**Maximum gap near the Fermi level, defect formation energy, outward shift of the neighbours and maximum shift of a host atom of point defects in crystals that contain sulfur**

The table lists maximum gap near the Fermi level, defect formation energy, outward shift of the neighbours and maximum shift of a host atom for 10 point defects in crystals that contain sulfur. All values were calculated with r2SCAN in the unnamed plane-wave code.

| crystal | crystal structure | defect | max. gap near the Fermi level (eV) | defect formation energy (eV) | mean outward shift of neighbours (Å) | max. shift of a host atom (Å) |
|---|---|---|---|---|---|---|
| Zn3Be2SeS4 | R3m | Se-on-S antisite (site 2 of 4), cell of 40 atoms | 2.72 | 0.60 | 0.1 | 0.10 |
| Zn5Te2S3 | C2 | Te vacancy, cell of 39 atoms | 2.20 | 3.22 | -0.2 | 0.90 |
| MgCdSeS | P3m1 | Mg-on-Cd antisite, cell of 36 atoms | 2.10 | -1.54 | -0.1 | 0.08 |
| LaSc2S4I | P4/mmm | S vacancy, cell of 31 atoms | 1.50 | 3.43 | 0.2 | 0.35 |
| Mg4ZnHgSe2S4 | Cm | Mg vacancy (site 3 of 4), cell of 23 atoms | 1.41 | 4.75 | 0.3 | 0.84 |
| ZnCd5Te5S | P3m1 | S-on-Te antisite (site 2 of 5), cell of 36 atoms | 0.63 | -0.08 | -0.2 | 0.25 |
| TiSnS4 | Imma | Sn-on-Ti antisite, cell of 36 atoms | 0.56 | 2.80 | 0.1 | 0.25 |
| Cd3Hg2Se2S3 | R3m | Se vacancy (next to 4 Cd), cell of 39 atoms | 0.49 | 2.95 | -0.3 | 0.75 |
| Na2Cu4S3 | C2/m | Na vacancy (13-fold site), cell of 35 atoms | 0.29 | 1.88 | 0.0 | 0.22 |
| SnPb5Se2S4 | Cmmm | S-on-Pb antisite (site 3 of 3), cell of 24 atoms | 0.22 | 3.05 | 0.1 | 0.30 |

Sorting by maximum shift of a host atom roughly sorts by defect formation energy too. The crystals with a larger maximum shift of a host atom mostly show a higher defect formation energy. The trend fails for the S-on-Te antisite in ZnCd5Te5S and the Na vacancy in Na2Cu4S3. By maximum shift of a host atom, the S-on-Te antisite in ZnCd5Te5S is ahead: 0.25 Å against 0.22 Å. By defect formation energy, the result is lower for the S-on-Te antisite in ZnCd5Te5S: -0.08 eV against 1.88 eV. No crystal here exceeds the Te vacancy in Zn5Te2S3 in maximum shift of a host atom, at 0.90 Å. None falls below the Mg-on-Cd antisite in MgCdSeS, at 0.08 Å. The defects carry no charge. The energies assume atoms are exchanged with the pure elements.